## Worked example: lattice parameter b, bulk modulus and lattice parameter c of crystals of space group F222 that contain germanium

Here we look at 7 crystals of space group F222 that contain germanium. For each one, the lattice parameter b, bulk modulus and lattice parameter c were calculated with PBEsol, using the unnamed plane-wave code.

| crystal | b (Å) | bulk modulus (GPa) | c (Å) |
|---|---|---|---|
| HfTiSi2Ge2 | 8.51 | 137.7 | 8.83 |
| TiNbSi2Ge2 | 8.43 | 155.3 | 8.67 |
| ZrTiSi2Ge2 | 8.56 | 134.2 | 8.84 |
| TiWSi2Ge2 | 8.36 | 168.8 | 8.70 |
| MoSiGe | 8.18 | 194.8 | 8.83 |
| WSiGe | 8.07 | 209.3 | 9.02 |
| TiVSi2Ge2 | 8.23 | 152.6 | 8.53 |

The bulk modulus ranges from 134.2 GPa for ZrTiSi2Ge2 up to 209.3 GPa for WSiGe. There is a tendency here: the larger the lattice parameter b, the lower the bulk modulus. It does not hold for every pair. Not every pair follows this. The bulk modulus of TiNbSi2Ge2 (155.3 GPa) is higher than that of TiVSi2Ge2 (152.6 GPa), even though TiNbSi2Ge2 has a larger lattice parameter b, 8.43 Å against 8.23 Å.